Here are band gap, Young's modulus and bulk modulus for 6 crystals of three elements. Every value was calculated with PBE, using VASP.

```
crystal,band gap (eV),Young's modulus (GPa),bulk modulus (GPa)
Ta2WSi6 (C222),0.00,353,195
Ti3GaN4 (Pm-3m),0.00,316,246
ZrHfGe2 (P4/mmm),0.00,127,114
CaMgSi (half-Heusler),0.70,72,44
SnPbTe2 (R-3m),0.44,64,40
CsKF2 (P4/mmm),4.97,31,24
```

Crystals with a larger band gap mostly have a lower bulk modulus, though not in every case. Not every crystal follows the trend. For CaMgSi the band gap is 0.70 eV, larger than the 0.44 eV of SnPbTe2, and still its bulk modulus (44 GPa) is higher than that of SnPbTe2 (40 GPa). As a rule, PBE underestimates band gaps compared with measurement.